**Calculated formation energies of crystals that contain hafnium**

This table gives calculated formation energies for 9 crystals that contain hafnium. The calculations used MACE-MPA-0 and were run in MACE 0.3.16. Mean atomic masses were taken from the formulas rather than calculated.

```json
[
  {"crystal": "Zr2Hf2N3", "structure": "R3m", "mean atomic mass (u)": 83, "formation energy (eV/atom)": -1.52},
  {"crystal": "HfTi2N3", "structure": "C2/c", "mean atomic mass (u)": 53, "formation energy (eV/atom)": -1.78},
  {"crystal": "HfTi4RuC2N4", "structure": "C2", "mean atomic mass (u)": 46, "formation energy (eV/atom)": -1.19},
  {"crystal": "Hf2S", "structure": "P6_3/mmc", "mean atomic mass (u)": 130, "formation energy (eV/atom)": -1.04},
  {"crystal": "Hf2SiN4", "structure": "Imma", "mean atomic mass (u)": 63, "formation energy (eV/atom)": -1.24},
  {"crystal": "LuY3Zr4Hf8", "structure": "P-6m2", "mean atomic mass (u)": 140, "formation energy (eV/atom)": 0.08},
  {"crystal": "HfTa3W2N6", "structure": "Pmm2", "mean atomic mass (u)": 98, "formation energy (eV/atom)": -0.79},
  {"crystal": "HfSiGe2O6", "structure": "P4/mmm", "mean atomic mass (u)": 45, "formation energy (eV/atom)": -2.02},
  {"crystal": "ZrHf3O8", "structure": "Pmmm", "mean atomic mass (u)": 63, "formation energy (eV/atom)": -3.65}
]
```

The mean atomic mass mostly goes up with the formation energy. HfTi4RuC2N4 and ZrHf3O8 are an exception. HfTi4RuC2N4 has a higher formation energy than ZrHf3O8 (−1.19 eV/atom and −3.65 eV/atom), but a lower mean atomic mass (46 u and 63 u). The range of formation energy runs from −3.65 eV/atom for ZrHf3O8 up to 0.08 eV/atom for LuY3Zr4Hf8.